The table lists density, mean nearest-neighbour distance, formation energy and effective electron mass for 16 crystals that contain tin, all calculated with PBE in GPAW.

```
crystal       structure  density (g/cm³)  mean nearest-neighbour distance (Å)  formation energy (eV/atom)  electron mass (mₑ)
SnPbO3             Amm2             8.72                                2.121                      -1.358                0.26
Sr2TiSnO6          P4/m             5.61                                2.125                      -2.645                0.46
Cs2Sn2Br3Cl3       Pmmm             3.70                                3.082                      -1.413                0.13
Ba3ZrSnPbO9        Amm2             7.06                                2.265                      -2.381                0.25
ZnSnTeSe            R3m             5.03                                2.679                      -0.327                0.11
ZrSi2SnO8          Immm             5.25                                1.864                      -2.370                0.34
NaSn2BiO6          P4mm             6.34                                2.080                      -1.434                0.33
SiGe3Sn2N8         R-3m             6.41                                1.986                       0.011                0.16
Sr2ZrSnO6        P4/mmm             5.66                                2.226                      -2.725                0.32
Zr3Sn3N8           Imm2             6.44                                2.128                      -0.579                0.23
Si4GeSn            Imm2             3.61                                2.446                       0.100                0.25
TiGe2SnO6           R3m             5.10                                1.962                      -1.749                1.35
BaTiSnPbO6           Pm             7.28                                2.104                      -2.215                0.53
Cs2SnPbI5Cl        Pmmm             4.25                                3.336                      -1.148                0.15
Cs2Sn2IBrCl4     P4/mmm             3.65                                3.094                      -1.391                0.12
CsSnICl2         P4/mmm             3.71                                3.119                      -1.342                0.10
```

- The mean nearest-neighbour distance ranged from 1.864 Å for ZrSi2SnO8 to 3.336 Å for Cs2SnPbI5Cl.
- Where the effective electron mass was larger, the mean nearest-neighbour distance was mostly smaller.
- Against this tendency, Sr2ZrSnO6 had a larger effective electron mass than SiGe3Sn2N8 (0.32 mₑ and 0.16 mₑ) but a larger mean nearest-neighbour distance (2.226 Å and 1.986 Å).

Some of the crystals considered exist only on paper, and calculations of this kind do not show which of them can be made.